Point defects in crystals that contain germanium: outward shift of the neighbours, maximum shift of a host atom, maximum gap near the Fermi level and defect formation energy

The table lists the outward shift of the neighbours, maximum shift of a host atom, maximum gap near the Fermi level and defect formation energy of 10 point defects in crystals that contain germanium, calculated with r2SCAN in VASP.

| crystal | crystal structure | defect | mean outward shift of neighbours (Å) | max. shift of a host atom (Å) | max. gap near the Fermi level (eV) | defect formation energy (eV) |
|---|---|---|---|---|---|---|
| Si2GeSn | P-4m2 | Si-on-Sn antisite, cell of 32 atoms | -0.174 | 0.17 | 0.4 | -0.29 |
| Ge4Te3Se | Pm | Se-on-Te antisite (site 1 of 2), cell of 32 atoms | -0.053 | 0.14 | 0.5 | -0.25 |
| Si3Ge4Sn3 | Cm | Sn-on-Ge antisite (next to 2 Ge, 1 Si and 1 Sn), cell of 30 atoms | 0.128 | 0.14 | 0.4 | 0.16 |
| GeSb2Te2Se2 | – | Sb-on-Ge antisite, sheet, cell of 28 atoms | 0.123 | 0.13 | 0.8 | 0.38 |
| Mg8SiGe3 | Pm-3m | Si-on-Ge antisite, cell of 24 atoms | -0.005 | 0.00 | 0.3 | 0.45 |
| ZnGeP2 | I-42d | P-on-Ge antisite, cell of 32 atoms | -0.041 | 0.06 | 1.0 | 1.53 |
| ScGeBiTe4 | – | Ge-on-Te antisite (next to 3 Bi and 3 Ge), sheet, cell of 28 atoms | -0.235 | 0.34 | 0.9 | 2.08 |
| Sc2GeTe4 | I-4m2 | Ge-on-Sc antisite (site 2 of 2), cell of 35 atoms | 0.026 | 0.20 | 0.7 | 3.93 |
| Si3Ge3N8 | P-6 | Si-on-N antisite (next to 2 Ge and 1 Si), cell of 28 atoms | 0.075 | 0.25 | 2.5 | 6.45 |
| Si2GeSnO8 | Cmm2 | Si vacancy (site 1 of 2), cell of 23 atoms | 0.132 | 0.16 | 3.1 | 14.55 |

With some exceptions, the crystals with higher defect formation energies are also those with larger maximum gaps near the Fermi level. The Si-on-Ge antisite in Mg8SiGe3 and the Se-on-Te antisite in Ge4Te3Se run against this tendency. Although the defect formation energy of the Si-on-Ge antisite in Mg8SiGe3 is higher, 0.45 eV as against -0.25 eV, its maximum gap near the Fermi level (0.3 eV) is smaller than that of the Se-on-Te antisite in Ge4Te3Se (0.5 eV). The Si vacancy in Si2GeSnO8 has the largest maximum gap near the Fermi level in the table (3.1 eV). The smallest maximum gap near the Fermi level is found for the Si-on-Ge antisite in Mg8SiGe3 (0.3 eV). Defect energies are for neutral defects, with atoms exchanged with the pure elements.